This table gathers 17 crystals that contain phosphorus and gives the heat capacity at 300 K and formation energy of each, as PET-OMAD-S predicts them in UPET 0.3.1. Some of these crystals exist only on paper, and calculations of this kind do not reveal which of them can be made.

| crystal | isobaric heat capacity at 300 K (J/(K·mol of atoms)) | formation energy (eV/atom) |
|---|---|---|
| In2BSb2P (I-4m2) | 22.59 | 0.1826 |
| Cu3PSe4 (P-43m) | 23.58 | -0.1273 |
| Ga2SbP (P-4m2) | 23.10 | -0.2037 |
| Al3Sb2P (I-4m2) | 22.28 | -0.2173 |
| Li4Zn4PN3 (P-43m) | 20.73 | -0.3119 |
| Ga2InP3 (I-4m2) | 22.30 | -0.3178 |
| K4CdP2 (R-3m) | 24.95 | -0.3387 |
| Al3InP4 (R3m) | 21.30 | -0.4591 |
| GaAlP2 (I-42d) | 21.37 | -0.4822 |
| MoP (NiAs type) | 22.11 | -0.6720 |
| AlBPN (R3m) | 15.77 | -0.8120 |
| Mg2PI (R-3m) | 23.91 | -0.8309 |
| TaP (I4_1md) | 21.84 | -1.0301 |
| LaRu2P2 (I4/mmm) | 22.85 | -1.0818 |
| La4AsP3 (Pm-3m) | 24.60 | -1.3999 |
| YP (rock salt) | 23.21 | -1.6871 |
| La4PS3 (Pm-3m) | 24.23 | -1.9468 |

K4CdP2 has the highest heat capacity at 300 K in the table, 24.95 J/(K·mol of atoms), while AlBPN has the lowest, 15.77 J/(K·mol of atoms). The heat capacity at 300 K and the formation energy show no clear relation in this table. Compare Ga2SbP and LaRu2P2: almost equal in heat capacity at 300 K (23.10 J/(K·mol of atoms) and 22.85 J/(K·mol of atoms)), they part ways in formation energy (-0.2037 eV/atom and -1.0818 eV/atom). The mean heat capacity at 300 K reaches 20.18 J/(K·mol of atoms) in the 4 crystals that contain aluminium and 23.08 J/(K·mol of atoms) in the remaining crystals.